# Results: Fermi velocity and density of states near the Fermi level for crystals of space group Cmmm

I used VASP with PBEsol to calculate the Fermi velocity and density of states near the Fermi level of the 10 crystals of space group Cmmm in this table. Before these calculations I had relaxed all crystal structures with PBE. I did not calculate the mean atomic mass. It is fixed by the formula of each crystal.

```
crystal  mean Fermi velocity (×10⁵ m/s)  mean atomic mass (u)  DOS within 0.2 eV of the Fermi level (states/eV per atom)
Ta3Nb                               4.5                 158.9                                                      1.439
TiRe                                4.5                 117.0                                                      0.994
HfTaSi2                             5.3                 103.9                                                      0.497
HfTiGe2                             3.6                  92.9                                                      0.513
ZrHfSi2                             4.4                  81.5                                                      0.477
FeRu                                3.5                  78.5                                                      1.362
TiTaSi2                             4.6                  71.2                                                      0.559
HfTiSi2                             3.9                  70.6                                                      0.541
Fe3Co                               3.5                  56.6                                                      0.745
ZrTi2O                              2.8                  50.7                                                      0.658
```

- On the whole, the Fermi velocity is higher where the mean atomic mass is higher.
- HfTiGe2 and TiTaSi2 go against this. HfTiGe2 has the higher mean atomic mass of the two, 92.9 u compared with 71.2 u, but its Fermi velocity, 3.6 ×10⁵ m/s, is lower than the 4.6 ×10⁵ m/s of TiTaSi2.
- I get the highest Fermi velocity for HfTaSi2, at 5.3 ×10⁵ m/s, and the lowest Fermi velocity for ZrTi2O, at 2.8 ×10⁵ m/s.